For 8 films that contain gallium, the table lists electron affinity and band gap as calculated at the r2SCAN level in GPAW. The crystal structures were relaxed beforehand with PBE.

```
crystal           crystal structure                     film  electron affinity (eV)  band gap (eV)
Ga3AlN4(010)                     Cm                    8.0 Å                    3.71            2.3
AlGa5As6(010)                    Cm                   18.3 Å                    4.06            1.2
GaInP2(11-20)                  P3m1                    8.1 Å                    3.71            2.0
AlGaSbAs(010)                    Cm                    4.2 Å                    3.70            1.9
Al2GaAs3(100)                  Imm2                   10.2 Å                    4.35            1.1
Ga5Sb2As3(110)                    –  10 Å, Sb at the surface                    4.08            0.6
Al3Ga2As2P3(100)               Imm2                    7.9 Å                    4.10            1.6
Al2GaAsP2(11-20)               P3m1                    5.9 Å                    5.00            0.7
```

I find the largest value of band gap for Ga3AlN4(010), 2.3 eV, and the smallest for Ga5Sb2As3(110), 0.6 eV. Where the band gap is larger, the electron affinity tends to be smaller. Al2GaAs3(100) goes against this. Its band gap is larger than that of Ga5Sb2As3(110) (1.1 eV against 0.6 eV), yet its electron affinity is larger (4.35 eV against 4.08 eV).